Calculated mean nearest-neighbour distance, energy above the bulk and layer spacing for sheets that contain gallium

Here are mean nearest-neighbour distance, energy above the bulk and layer spacing for 6 sheets that contain gallium. Every value was calculated with CHGNet 0.3.0+D3(BJ), using the chgnet package.

| crystal | form | mean nearest-neighbour distance (Å) | energy above the bulk (J/m²) | layer spacing (Å) |
|---|---|---|---|---|
| Ga2TeSe | 3 layers | 2.509 | 0.42 | 8.1642 |
| GaInS2 | 3 layers | 2.448 | 0.41 | 8.0253 |
| GaS | 2 layers | 2.344 | 0.40 | 7.4336 |
| GaInSe2 | 2 layers | 2.478 | 0.39 | 8.2196 |
| GaIn3Se4 | 2 layers | 2.573 | 0.36 | 8.1838 |
| YGaSe3 | 2 layers | 2.544 | 0.31 | 9.7789 |

For YGaSe3 the energy above the bulk is 0.31 J/m², the lowest in the set, whereas Ga2TeSe reaches 0.42 J/m², the highest. Mostly, the crystals with a larger layer spacing show a lower energy above the bulk. Not every crystal follows the trend. For Ga2TeSe the layer spacing is 8.1642 Å, larger than the 7.4336 Å of GaS, and still its energy above the bulk (0.42 J/m²) is higher than that of GaS (0.40 J/m²).